Minimum direct gap and ionisation energy: results for films with (10-10) faces

The table below lists minimum direct gap and ionisation energy for 8 films with (10-10) faces, calculated with PBE+D3(BJ) in SIESTA 5.4.2. Before the calculations, each structure was relaxed with PBEsol.

| crystal | crystal structure | film | minimum direct gap (eV) | ionisation energy (eV) |
|---|---|---|---|---|
| AlInCu2O4(10-10) | P-3m1 | 13.3 Å | 0.8 | 4.86 |
| In6SbAs2P3(10-10) | P31m | 19.2 Å | 0.7 | 4.66 |
| ZnTe(10-10) | wurtzite | 3.7 Å | 2.6 | 5.23 |
| CdSe(10-10) | wurtzite | 18.6 Å | 1.2 | 5.74 |
| GaInO3(10-10) | P6_3/mmc | 5.8 Å | 1.4 | 6.20 |
| CdO(10-10) | wurtzite | 9.4 Å | 0.5 | 5.59 |
| GaSb(10-10) | wurtzite | 3.7 Å | 1.7 | 4.79 |
| AlP(10-10) | wurtzite | 10.0 Å | 1.9 | 5.59 |

Knowing ionisation energy gives no clear indication of minimum direct gap for these crystals. Values of minimum direct gap range from 0.5 eV for CdO(10-10) to 2.6 eV for ZnTe(10-10).